For 8 films with (100) faces that contain germanium, electron affinity, ionisation energy and minimum direct gap as calculated with HSEsol using VASP 6.6.1. Crystal structures relaxed with PBEsol before these calculations.

\begin{tabular}{lrrrrr}
\hline
crystal & crystal structure & film & electron affinity (eV) & ionisation energy (eV) & minimum direct gap (eV) \\
\hline
SiGeSn(100) & C2/m & 12.4 Å, H-capped & 3.752 & 4.80 & 1.30 \\
Ca2ZrGeB2P2(100) & – & 8 Å, Zr at the surface & 3.047 & 3.49 & 0.48 \\
SiGe(100) & Pmma & 5.9 Å, H-capped & 2.992 & 5.15 & 2.16 \\
TiGeO4(100) & Pmn2\_1 & 5.8 Å & 4.583 & 9.17 & 4.59 \\
Si5Ge(100) & Imm2 & 5.8 Å, H-capped & 3.133 & 5.28 & 2.14 \\
Sc2GeTe2Se2(100) & Imm2 & 8.4 Å & 3.805 & 4.81 & 1.04 \\
Si3GeSn2(100) & I-4m2 & 8.3 Å, H-capped & 3.424 & 4.91 & 1.49 \\
SiGeO4(100) & P-42\_1m & 4.3 Å & 5.037 & 10.01 & 5.02 \\
\hline
\end{tabular}

Mostly, a crystal with a larger minimum direct gap also has a higher ionisation energy. An exception is SiGeSn(100): its minimum direct gap is larger than that of Sc2GeTe2Se2(100) (1.30 eV against 1.04 eV), yet its ionisation energy is lower (4.80 eV against 4.81 eV). SiGeO4(100) has the largest minimum direct gap (5.02 eV), and Ca2ZrGeB2P2(100) has the smallest minimum direct gap (0.48 eV).